### Data set: defect formation energy, outward shift of the neighbours, maximum shift of a host atom and gap between filled and empty levels of point defects in crystals that contain molybdenum

This data set lists the defect formation energy, outward shift of the neighbours, maximum shift of a host atom and gap between filled and empty levels of 13 point defects in crystals that contain molybdenum. All values were calculated with rVV10 in the unnamed plane-wave code.

| crystal | crystal structure | defect | defect formation energy (eV) | mean outward shift of neighbours (Å) | max. shift of a host atom (Å) | gap between filled and empty levels (eV) |
|---|---|---|---|---|---|---|
| W2Mo2TeS7 | P3m1 | Mo-on-W antisite (next to 6 S), cell of 36 atoms | −0.239 | 0.0 | 0.0 | 0.031 |
| W2Mo2Se5S3 | P3m1 | Mo-on-W antisite (site 1 of 2), cell of 36 atoms | −0.335 | 0.0 | 0.0 | 0.611 |
| WMo3Te4Se4 | Imm2 | W-on-Mo antisite (next to 3 Se and 3 Te), cell of 24 atoms | 0.506 | 0.0 | 0.0 | 0.714 |
| WMoSe2S2 | P3m1 | Mo-on-Se antisite (next to 3 Mo), −1.5% biaxial strain in the (0001) plane, cell of 24 atoms | 4.058 | 0.0 | 0.0 | 0.000 |
| Mo4Te4Se3S | P3m1 | Te-on-Se antisite (site 2 of 3), cell of 48 atoms | 0.559 | 0.1 | 0.1 | 0.172 |
| WMoTe2Se2 | P3m1 | Te-on-Se antisite (site 1 of 4), cell of 48 atoms | 0.656 | 0.1 | 0.1 | 0.294 |
| WMoTe4 | P-6m2 | Te vacancy (next to 3 Mo), cell of 23 atoms | 2.713 | −0.1 | 0.1 | 0.127 |
| WMoTe2S2 | P-6m2 | W-on-Te antisite, cell of 24 atoms | 3.932 | −0.1 | 0.1 | 0.000 |
| WMo3Te8 | P-6m2 | Mo-on-Te antisite (site 4 of 4), cell of 36 atoms | 3.846 | −0.2 | 0.2 | 0.000 |
| W2Mo2Se3S5 | P3m1 | Mo vacancy (site 2 of 2), cell of 35 atoms | 5.039 | 0.0 | 0.2 | 0.000 |
| W2Mo2Te5Se2S | Cm | Te vacancy (site 5 of 5), cell of 23 atoms | 2.106 | −0.1 | 0.2 | 0.301 |
| WMoTe3S | P3m1 | S-on-W antisite, cell of 24 atoms | 3.457 | 0.1 | 0.3 | 0.000 |
| MoTeS | P3m1 | S vacancy (site 3 of 4), cell of 35 atoms | 3.163 | 0.4 | 1.4 | 0.000 |

The Mo vacancy in W2Mo2Se3S5 has the highest defect formation energy of all entries, at 5.039 eV. At the other end is the Mo-on-W antisite in W2Mo2Se5S3, with −0.335 eV. Crystals with a larger gap between filled and empty levels generally have a lower defect formation energy, although the pattern is not without exceptions. One counter-example is the Te vacancy in W2Mo2Te5Se2S, whose gap between filled and empty levels of 0.301 eV is larger than the 0.031 eV of the Mo-on-W antisite in W2Mo2TeS7. Even so, its defect formation energy is higher, at 2.106 eV compared with −0.239 eV.